Let's look at 13 crystals of four elements. We use VASP with SCAN to calculate their effective electron mass and minimum direct gap, and the table sums them up. We take the crystal structures as relaxed beforehand with PBE, and compute everything here on top of them. Unlike the other columns, the mean atomic mass follows from the formula rather than from the calculations.

| crystal | electron mass (mₑ) | minimum direct gap (eV) | mean atomic mass (u) |
|---|---|---|---|
| K4PdPtF12 (R-3m) | 4.058 | 2.153 | 38 |
| Lu2TaNbO8 (P2) | 3.709 | 4.101 | 63 |
| BaHf2PbO6 (P4/mmm) | 0.840 | 3.733 | 80 |
| Li2CdSiO4 (C222_1) | 0.485 | 3.294 | 27 |
| HfSiGe2O8 (P2) | 0.391 | 3.282 | 40 |
| ZrTiSn2O6 (P4mm) | 0.349 | 2.703 | 47 |
| YScAlN3 (C2/m) | 0.337 | 1.570 | 34 |
| Y3Sc3GaN7 (R3m) | 0.320 | 1.411 | 41 |
| Mg6ZnSnSe8 (C2/m) | 0.297 | 1.862 | 60 |
| Mg2ZrSnO6 (P4/mmm) | 0.288 | 1.643 | 35 |
| AlGaIn2O6 (P-6m2) | 0.242 | 2.405 | 42 |
| Mg6ZnCdSe8 (C2/m) | 0.240 | 1.074 | 60 |
| Zn2Cd3HgTe6 (P3m1) | 0.048 | 0.395 | 120 |

When the effective electron mass goes up, the minimum direct gap mostly goes up with it. Take YScAlN3 and AlGaIn2O6. The effective electron mass of YScAlN3 is larger, 0.337 mₑ against 0.242 mₑ, but its minimum direct gap, 1.570 eV, is smaller than that of AlGaIn2O6, 2.405 eV. K4PdPtF12 has the largest effective electron mass in the table, 4.058 mₑ, and Zn2Cd3HgTe6 has the smallest, 0.048 mₑ.